Results for crystals of space group P-3m1 that contain carbon: mean nearest-neighbour distance and density

This table holds calculated mean nearest-neighbour distance and density for 11 crystals of space group P-3m1 that contain carbon. The method was PBE, run in GPAW 26.7.0.

```
crystal      mean nearest-neighbour distance (Å)  density (g/cm³)
Ta5MoC6                                   2.2259           13.397
Zr2NbCN2                                  2.2687            7.351
Nb3Al2Mo3C4                               2.2611            7.150
Zr2TiC3                                   2.2800            6.106
TaAl4C4                                   2.0215            5.403
Cs2PdC2                                   2.2568            4.346
Rb2PdC2                                   2.1880            3.672
Li2PdC2                                   1.8114            3.564
Na2PdC2                                   1.9671            3.175
K2PdC2                                    2.1206            2.840
SiCO4                                     1.4676            2.040
```

In density, Ta5MoC6 leads the table with 13.397 g/cm³. SiCO4 comes last with 2.040 g/cm³. Where the mean nearest-neighbour distance is larger, the density is mostly higher too.

Check Zr2TiC3 and Ta5MoC6 for yourself. Zr2TiC3 has the larger mean nearest-neighbour distance (2.2800 Å, against 2.2259 Å for Ta5MoC6), yet its density (6.106 g/cm³) is lower than that of Ta5MoC6 (13.397 g/cm³). Averaged over the 5 crystals that contain palladium, the density is 3.519 g/cm³. Averaged over the others, it is 6.908 g/cm³. Compare Ta5MoC6 and Cs2PdC2. Their mean nearest-neighbour distance is close, at 2.2259 Å and 2.2568 Å. Their density is far apart, at 13.397 g/cm³ and 4.346 g/cm³.